A table of crystals of three elements and their volume per atom and formation energy

SIESTA was used to compute the volume per atom and formation energy of 8 crystals of three elements with PBE. The table collects the results. No calculation went into the mean atomic mass. The formula determines it.

| crystal | mean atomic mass (u) | volume per atom (Å³) | formation energy (eV/atom) |
|---|---|---|---|
| MgAu4Sn (F-43m) | 155.1 | 20.65 | −0.1432 |
| GaInTe3 (C2/m) | 113.5 | 33.48 | −0.1874 |
| TiAl2Co (Heusler) | 40.2 | 13.98 | −0.2851 |
| HfTi3Si4 (Pmmm) | 54.3 | 15.52 | −0.5057 |
| CaMgO4 (P2_1/c) | 21.4 | 11.58 | −1.8503 |
| Al2AsP (R-3m) | 40.0 | 17.70 | −0.2879 |
| CsMn2P2 (I4/mmm) | 60.9 | 21.53 | −0.5465 |
| Al6Cu5Ir (Pmmm) | 56.0 | 13.47 | −0.3231 |

Sort the crystals by mean atomic mass, and the volume per atom mostly climbs along with it. The tendency does not hold for Al6Cu5Ir and Al2AsP. With 56.0 u against 40.0 u, Al6Cu5Ir has the higher mean atomic mass, but with 13.47 Å³ against 17.70 Å³, its volume per atom is smaller.